For 8 crystals of space group P6_422, we collect here the maximum zone-centre phonon frequency without LO shift and density as obtained from PBEsol calculations carried out in VASP.

| crystal | max. phonon at Γ, no LO shift (cm⁻¹) | density (g/cm³) |
|---|---|---|
| CrPb2 | 107.40 | 10.517 |
| MoPb2 | 155.78 | 13.115 |
| CdTe | 169.91 | 6.563 |
| ZnTe | 203.38 | 6.371 |
| TaRu2 | 222.24 | 14.141 |
| NbSi2 | 398.49 | 5.739 |
| VSi2 | 426.60 | 4.760 |
| TiO2 | 975.25 | 2.243 |

In most cases, a crystal with a higher density than another has a lower maximum zone-centre phonon frequency without LO shift. An example of an exception is provided by TaRu2 and CrPb2. The density is higher for TaRu2 (14.141 g/cm³) than for CrPb2 (10.517 g/cm³), but the maximum zone-centre phonon frequency without LO shift is higher for TaRu2, at 222.24 cm⁻¹ against 107.40 cm⁻¹. Of all entries, TaRu2 shows the highest density and TiO2 the lowest.